Outward shift of the neighbours, defect formation energy and maximum shift of a host atom were calculated for 18 arsenic vacancies with r2SCAN in VASP 6.6.1 and are collected below.

```
crystal      crystal structure                                                defect  mean outward shift of neighbours (Å)  defect formation energy (eV)  max. shift of a host atom (Å)
GaInAs2                     Cm            As vacancy (site 6 of 6), cell of 23 atoms                                -0.277                         2.373                           0.53
RbZn4As3                P4/mmm            As vacancy (8-fold site), cell of 31 atoms                                -0.256                         1.966                           0.28
Al7As6P                    R3m            As vacancy (site 4 of 6), cell of 41 atoms                                -0.244                         4.592                           0.31
Al3GaAs2P2                  Pm           As vacancy (next to 4 Al), cell of 31 atoms                                -0.228                         4.468                           0.46
AlAs                  wurtzite                          As vacancy, cell of 35 atoms                                -0.217                         4.514                           0.31
Ga5Sb2As3                   Cm            As vacancy (site 1 of 3), cell of 29 atoms                                -0.202                         3.485                           0.80
In3SbAsP                    Pm            As vacancy (site 2 of 2), cell of 23 atoms                                -0.199                         2.576                           0.77
Al4In2As3P3                 Cm  As vacancy (next to 3 Al and 1 In), cell of 35 atoms                                -0.189                         4.134                           0.70
AlGa5Sb2As4                 Cm            As vacancy (site 2 of 4), cell of 23 atoms                                -0.186                         2.846                           0.83
AlGa2As3                  Imm2  As vacancy (next to 1 Al and 3 Ga), cell of 29 atoms                                -0.168                         3.989                           0.59
GaInAsN                   P3m1                          As vacancy, cell of 35 atoms                                -0.137                         2.326                           0.32
Al5InAs6                    Cm            As vacancy (site 2 of 6), cell of 23 atoms                                -0.091                         3.081                           0.96
AlInAs2                     Cm            As vacancy (site 1 of 6), cell of 23 atoms                                -0.080                         3.852                           0.79
CaMg2As2                 P-3m1                          As vacancy, cell of 29 atoms                                -0.020                         4.395                           0.16
GaB2As3                   Imm2            As vacancy (3-fold site), cell of 29 atoms                                 0.031                         2.635                           2.53
CaBe2As2                 P-3m1                          As vacancy, cell of 44 atoms                                 0.038                         4.184                           0.25
ZnGeAs2                  I-42d                          As vacancy, cell of 31 atoms                                 0.040                         2.203                           0.41
TaAs2                     C2/m            As vacancy (5-fold site), cell of 35 atoms                                 0.052                         3.045                           0.15
```

In this set, defect formation energy does not follow maximum shift of a host atom in any clear way. The largest maximum shift of a host atom belongs to the As vacancy in GaB2As3 (2.53 Å) and the smallest to the As vacancy in TaAs2 (0.15 Å). All defects are neutral, and defect energies are given for exchange of atoms with the pure elements.